## Crystals that contain cadmium, density, effective hole mass and effective electron mass

This table holds calculated density, effective hole mass and effective electron mass for 10 crystals that contain cadmium. The method was optB88-vdW, and the program was SIESTA 5.4.2. Not all of these crystals are necessarily possible to make, which these calculations cannot show, and some exist only on paper.

```
crystal             density (g/cm³)  hole mass (mₑ)  electron mass (mₑ)
Mg4CdSe2S3 (R3m)               3.05           0.627               0.224
RbYCdN2 (P222)                 4.25           2.427               0.311
CsRbY2Cd2N4 (P222)             4.47           1.165               0.294
MnCdSeS (Cm)                   4.49           0.306               0.097
Zn4CdSe2S3 (R3m)               4.67           0.358               0.125
CsYCdN2 (P222)                 4.69           1.250               0.297
Mg2CdO3 (Immm)                 5.20           1.276               0.253
MgZn2CdO4 (Pm)                 5.22           0.595               0.182
Cd4SiSnO8 (P2/m)               6.97           4.913               0.143
Ta2CdO6 (C2/m)                 7.82           1.186               0.896
```

Ta2CdO6 has the highest density in the table, 7.82 g/cm³. The lowest belongs to Mg4CdSe2S3, with 3.05 g/cm³. No clear link between effective hole mass and density appears here. For the 4 crystals that contain oxygen, the density averages 6.30 g/cm³. The remaining crystals average 4.27 g/cm³. For CsRbY2Cd2N4 and Ta2CdO6 the effective hole masses are nearly equal, 1.165 mₑ and 1.186 mₑ, while the densities differ clearly, 4.47 g/cm³ and 7.82 g/cm³.